For 10 films with (010) faces that contain silicon, the density of states near the Fermi level, surface energy and mean nearest-neighbour distance were calculated at the PBEsol level using VASP 6.6.1. The results are collected in the following table.

```json
[
  {"crystal": "HfMoSi(010)", "crystal structure": "Pnma", "film": "5.2 Å", "DOS within 0.2 eV of the Fermi level (states/eV per atom)": 0.93, "surface energy (J/m²)": 2.89, "mean nearest-neighbour distance (Å)": 2.5659},
  {"crystal": "VWSi4(010)", "crystal structure": "Cmmm", "film": "7.8 Å", "DOS within 0.2 eV of the Fermi level (states/eV per atom)": 0.64, "surface energy (J/m²)": 2.56, "mean nearest-neighbour distance (Å)": 2.5014},
  {"crystal": "W3Si5Ge(010)", "crystal structure": "Cm", "film": "4.6 Å", "DOS within 0.2 eV of the Fermi level (states/eV per atom)": 0.47, "surface energy (J/m²)": 2.32, "mean nearest-neighbour distance (Å)": 2.5100},
  {"crystal": "TiTaSi4(010)", "crystal structure": "Amm2", "film": "5.3 Å", "DOS within 0.2 eV of the Fermi level (states/eV per atom)": 0.64, "surface energy (J/m²)": 2.16, "mean nearest-neighbour distance (Å)": 2.4869},
  {"crystal": "SrHfRu4Si4(010)", "crystal structure": "C2/m", "film": "4.1 Å", "DOS within 0.2 eV of the Fermi level (states/eV per atom)": 0.84, "surface energy (J/m²)": 2.14, "mean nearest-neighbour distance (Å)": 2.4184},
  {"crystal": "Ni2Pd3PtSi3(010)", "crystal structure": "Amm2", "film": "5.3 Å", "DOS within 0.2 eV of the Fermi level (states/eV per atom)": 0.35, "surface energy (J/m²)": 2.14, "mean nearest-neighbour distance (Å)": 2.3105},
  {"crystal": "ZrTiSi2(010)", "crystal structure": "P2_1/m", "film": "5.5 Å", "DOS within 0.2 eV of the Fermi level (states/eV per atom)": 0.55, "surface energy (J/m²)": 2.06, "mean nearest-neighbour distance (Å)": 2.4860},
  {"crystal": "NiPtSi2(010)", "crystal structure": "Pmn2_1", "film": "10.7 Å", "DOS within 0.2 eV of the Fermi level (states/eV per atom)": 0.34, "surface energy (J/m²)": 2.03, "mean nearest-neighbour distance (Å)": 2.3288},
  {"crystal": "Ni2SiGe(010)", "crystal structure": "Pmn2_1", "film": "15.7 Å", "DOS within 0.2 eV of the Fermi level (states/eV per atom)": 0.42, "surface energy (J/m²)": 1.96, "mean nearest-neighbour distance (Å)": 2.2994},
  {"crystal": "PdPtSi2(010)", "crystal structure": "Pmn2_1", "film": "5.6 Å", "DOS within 0.2 eV of the Fermi level (states/eV per atom)": 0.57, "surface energy (J/m²)": 1.78, "mean nearest-neighbour distance (Å)": 2.3977}
]
```

The highest surface energy in the table belongs to HfMoSi(010), with 2.89 J/m². The lowest belongs to PdPtSi2(010), with 1.78 J/m². A larger mean nearest-neighbour distance mostly goes with a higher surface energy in this table. An exception: PdPtSi2(010) has a larger mean nearest-neighbour distance than Ni2Pd3PtSi3(010) (2.3977 Å and 2.3105 Å), but the surface energy of PdPtSi2(010), 1.78 J/m², is lower than that of Ni2Pd3PtSi3(010), 2.14 J/m². Averaged over the 3 crystals that contain platinum, the surface energy is 1.98 J/m², compared with 2.30 J/m² for the remaining crystals.